### Calculated formation energy and maximum atomic spin moment for crystals of space group C2

The table lists formation energy and maximum atomic spin moment for 8 crystals of space group C2, all calculated with PBE+U in VASP.

```
crystal	formation energy (eV/atom)	max. spin moment of an atom (μB)
Ba6Y2Co4O15	-2.653	3.0
Mn7CuPt2O12	-1.555	4.6
Sr3V2ReO9	-2.804	1.7
AlCo2F9	-2.739	3.2
Mn5Be3Co4O16	-1.938	4.5
NaMgCoF6	-2.938	3.3
Na2Mn3Te3O16	-1.514	3.8
LiMnAs2O7	-1.885	3.9
```

There is a general tendency for a higher formation energy to come with a larger maximum atomic spin moment. An exception is Ba6Y2Co4O15 against NaMgCoF6. Its formation energy is higher (−2.653 eV/atom against −2.938 eV/atom), yet its maximum atomic spin moment is smaller (3.0 μB against 3.3 μB). A further pair goes against the trend as well. Compared with Mn5Be3Co4O16, Na2Mn3Te3O16 has the higher formation energy, −1.514 eV/atom against −1.938 eV/atom, but its maximum atomic spin moment, at 3.8 μB, is smaller than the 4.5 μB of Mn5Be3Co4O16. Calculations of this type leave open whether all these crystals can be made, and a number of them exist only on paper.